The following table summarises calculated distance to the site's neighbours, substitution energy and change in volume per atom for 18 point defects in crystals that contain arsenic, obtained with SevenNet-0 in SevenNet 0.13.0.

| crystal | crystal structure | defect | mean distance to neighbours (Å) | substitution energy (eV) | change in volume (%) |
|---|---|---|---|---|---|
| Al4GaInAs6 | C222 | S-doped, cell of 24 atoms | 2.419 | −0.5 | −1.4 |
| Ga7AsP6 | Imm2 | Al-doped, cell of 28 atoms | 2.375 | −0.5 | 0.0 |
| GaInSbAs | R3m | Se-doped, cell of 28 atoms | 2.728 | −0.4 | 1.1 |
| Zr2As3Se | P4mm | S-doped, cell of 24 atoms | 2.812 | −0.2 | −0.7 |
| FeAs2 | Pnnm | Co-doped, cell of 24 atoms | 2.388 | −0.1 | 0.3 |
| AlIn2Sb2As | P3m1 | Cd-doped, cell of 24 atoms | 2.780 | 0.0 | 1.3 |
| BaSrPd4As4 | C2/m | Sb-doped, cell of 30 atoms | 2.807 | 0.1 | 1.7 |
| Al5GaSb2As4 | Cm | Zn-doped, cell of 24 atoms | 2.533 | 0.3 | 0.2 |
| Al2AsP | Pm | Te-doped, cell of 24 atoms | 2.659 | 0.4 | 1.5 |
| Ga5As4P | R3m | Sb-doped, cell of 30 atoms | 2.618 | 0.6 | 1.4 |
| Ga5AsP4 | I-4 | Sb-doped, cell of 40 atoms | 2.600 | 0.6 | 0.8 |
| GaAl3As4 | P-3m1 | Ge-doped, cell of 32 atoms | 2.703 | 0.7 | 0.6 |
| AlGa5As6 | P3m1 | Ge-doped, cell of 36 atoms | 2.518 | 0.7 | 0.2 |
| Li2Mg3As2S | P4/mmm | Ge-doped, cell of 32 atoms | 2.783 | 1.0 | −0.1 |
| Al3AsP2 | Cm | Ge-doped, cell of 24 atoms | 2.451 | 1.1 | 0.1 |
| Ga5As3P2 | R3m | Bi-doped, cell of 40 atoms | 2.693 | 1.1 | 1.4 |
| Al3Ga4As5P2 | R3m | Fe-doped, cell of 42 atoms | 2.268 | 1.5 | −1.6 |
| Ga3AlAs4 | P-4m2 | Fe-doped, +1% biaxial strain in the (001) plane, cell of 32 atoms | 2.307 | 1.6 | −1.6 |

Comparing Cd-doped AlIn2Sb2As with Ge-doped Li2Mg3As2S is instructive here: their distance to the site's neighbours differs only slightly, 2.780 Å against 2.783 Å, while their substitution energy is clearly different, 0.0 eV against 1.0 eV. The distance to the site's neighbours and the substitution energy do not appear to be related in any consistent way for these crystals.

Only neutral defects are treated, and their energies are taken relative to the pure elements with which atoms are exchanged.